## The change in volume per atom, distance to the site's neighbours and density of states near the Fermi level of point defects in crystals that contain platinum

This section records the change in volume per atom, distance to the site's neighbours and density of states near the Fermi level calculated for 10 point defects in crystals that contain platinum. All values came from rev-vdW-DF2 calculations carried out in VASP 6.6.1.

```
crystal     crystal structure                      defect  change in volume (%)  mean distance to neighbours (Å)  DOS within 0.4 eV of the Fermi level (states/eV per atom)
PdPtS4                   P2/m  Sn-doped, cell of 24 atoms                   5.3                           2.5622                                                      0.204
PtSe2               CdI2 type  Nb-doped, cell of 27 atoms                   2.2                           2.6152                                                      0.320
PtWTeS3                  P3m1  In-doped, cell of 24 atoms                   2.1                           2.7796                                                      0.677
PtGeSb2Te5               P3m1                    12.5% Sn                   0.5                           3.1458                                                      0.504
Pt3TeSe5                 P31m  Ag-doped, cell of 27 atoms                   0.4                           2.7037                                                      0.338
TiPtTe2Se2              P-3m1                      25% Br                  -0.7                           2.6912                                                      0.689
Pt4Se7S                    Pm                    7.14% As                  -0.9                           2.5301                                                      0.249
ZrPtTe2S2                  Pm  Se-doped, cell of 24 atoms                  -1.4                           2.5677                                                      0.243
PtSiSnC                   R3m                    12.5% As                  -2.0                           1.9627                                                      0.252
TiPtS4                  P-3m1  Fe-doped, cell of 24 atoms                  -2.7                           2.3492                                                      0.303
```

Crystals with a higher density of states near the Fermi level tended to have a larger distance to the site's neighbours as well. This tendency did not hold for PtSiSnC with 12.5% As and Sn-doped PdPtS4. Although PtSiSnC with 12.5% As had the higher density of states near the Fermi level (0.252 states/eV per atom against 0.204 states/eV per atom), its distance to the site's neighbours of 1.9627 Å was smaller than the 2.5622 Å of Sn-doped PdPtS4.